# Calculated density and volume per atom of crystals of space group R3m

The values in this table come from rev-vdW-DF2 calculations in VASP and cover the density and volume per atom of 15 crystals of space group R3m. The formula alone fixes the mean atomic mass, so this column is not a calculated result.

| crystal | density (g/cm³) | mean atomic mass (u) | volume per atom (Å³) |
|---|---|---|---|
| Hg2TeSe | 7.657 | 151.9 | 32.95 |
| BiSb3Te3Se3 | 6.551 | 119.4 | 30.26 |
| Ge3Bi2Te4Se2 | 6.829 | 118.6 | 28.83 |
| InAuIN | 8.716 | 113.2 | 21.56 |
| GaAuIN | 7.990 | 101.9 | 21.18 |
| AlAuIN | 7.385 | 91.2 | 20.51 |
| InGe2SbSe5 | 5.675 | 86.3 | 25.25 |
| Sn3C2 | 6.392 | 76.0 | 19.75 |
| Ge3SnSe3S | 5.368 | 75.7 | 23.42 |
| MgSnTeS | 4.926 | 75.7 | 25.51 |
| ZrSeS | 4.710 | 67.4 | 23.77 |
| MgSn7O8 | 5.559 | 61.5 | 18.36 |
| Zn3PbO4 | 7.118 | 58.4 | 13.63 |
| ZnSnN2 | 6.361 | 53.0 | 13.84 |
| AlBN2 | 3.299 | 16.5 | 8.28 |

- Of all entries, InAuIN reaches the highest density (8.716 g/cm³), while AlBN2 shows the lowest (3.299 g/cm³).
- The table shows a tendency for the density to increase along with the mean atomic mass.
- InGe2SbSe5 departs from this tendency: its mean atomic mass is higher than that of Zn3PbO4 (86.3 u against 58.4 u), yet its density is lower (5.675 g/cm³ against 7.118 g/cm³).
- The heavier atoms of InGe2SbSe5 would on their own raise the density, but the volume per atom of InGe2SbSe5, 25.25 Å³, exceeds that of Zn3PbO4, 13.63 Å³, by enough to make InGe2SbSe5 the less dense crystal.
- For the 3 crystals that contain iodine, the mean density comes to 8.030 g/cm³. The remaining crystals average 5.870 g/cm³.